For 7 point defects in crystals that contain selenium we calculated the distance to the site's neighbours and change in volume per atom with MACE-MPA-0, using MACE 0.3.16, and the results are collected in the table below.

\begin{tabular}{lrrrr}
\hline
crystal & crystal structure & defect & mean distance to neighbours (Å) & change in volume (\%) \\
\hline
PtSnSe4 & Imma & In-doped, cell of 24 atoms & 2.80 & 2.62 \\
InMo3Se3 & P6\_3/m & 8.33\% Cl & 2.67 & 1.64 \\
Mg5ZnSe6 & P4/mmm & In-doped, cell of 48 atoms & 2.81 & 1.02 \\
Ga2CdSe4 & I-4 & Zn-doped, cell of 35 atoms & 2.50 & 0.39 \\
Ga2HgSe4 & I-4 & 10\% Ti & 2.44 & 0.37 \\
ZnAlAsSe & R3m & P-doped, cell of 28 atoms & 2.32 & -0.66 \\
Zn4BeTe4Se & R3m & Al-doped, cell of 30 atoms & 2.64 & -0.73 \\
\hline
\end{tabular}

Of all the crystals listed, In-doped PtSnSe4 has the largest change in volume per atom (2.62 %) and Al-doped Zn4BeTe4Se the smallest (-0.73 %). On the whole, crystals with a larger distance to the site's neighbours also tend to have a larger change in volume per atom, although the trend is not without exceptions. Al-doped Zn4BeTe4Se and Ga2HgSe4 with 10% Ti go against this tendency: with a distance to the site's neighbours of 2.64 Å, Al-doped Zn4BeTe4Se exceeds Ga2HgSe4 with 10% Ti (2.44 Å) in this respect, yet its change in volume per atom, -0.73 %, is smaller than that of Ga2HgSe4 with 10% Ti, 0.37 %.